Maximum atomic spin moment and density of states near the Fermi level of films with (100) faces

The following table collects calculated maximum atomic spin moment and density of states near the Fermi level for 13 films with (100) faces. We obtain them with PBE in SIESTA. We use crystal structures that PBEsol relaxed beforehand.

| crystal | crystal structure | film | max. spin moment of an atom (μB) | DOS within 0.2 eV of the Fermi level (states/eV per atom) |
|---|---|---|---|---|
| Ni2Cu(100) | I4/mmm | 6.2 Å | 0.68 | 1.466 |
| Ni6Pt(100) | C2/m | 5.0 Å | 0.77 | 1.724 |
| VO2(100) | P4_2/mnm | 11.3 Å | 1.26 | 0.423 |
| CrO2(100) | P4_2/mnm | 6.6 Å | 2.31 | 0.398 |
| CsFe2SiAs(100) | I4mm | 7.3 Å | 2.46 | 0.755 |
| FeCo4(100) | C2/m | 3.6 Å | 2.74 | 1.107 |
| Fe5Ni2(100) | C2/m | 4.1 Å | 2.79 | 1.097 |
| FeNi3(100) | Pmmn | 4.0 Å | 2.99 | 1.227 |
| FeNi2Pd2Pt(100) | C2 | 6.5 Å | 3.17 | 1.137 |
| MnAs(100) | Pnma | 8.1 Å | 3.46 | 0.559 |
| MnCu2Sn(100) | Ama2 | 4.3 Å | 3.83 | 0.549 |
| MnFeCo(100) | Fmm2 | 6.8 Å | 3.87 | 1.272 |
| CaMnBi2(100) | P4/nmm | 4.5 Å | 3.94 | 0.466 |

Of all entries, Ni6Pt(100) has the highest density of states near the Fermi level, at 1.724 states/eV per atom, and CrO2(100) the lowest density of states near the Fermi level, at 0.398 states/eV per atom. The data give no clear link between the maximum atomic spin moment and the density of states near the Fermi level. Crystals that contain nickel, 5 in this table, reach a mean density of states near the Fermi level of 1.330 states/eV per atom, while the others average 0.691 states/eV per atom.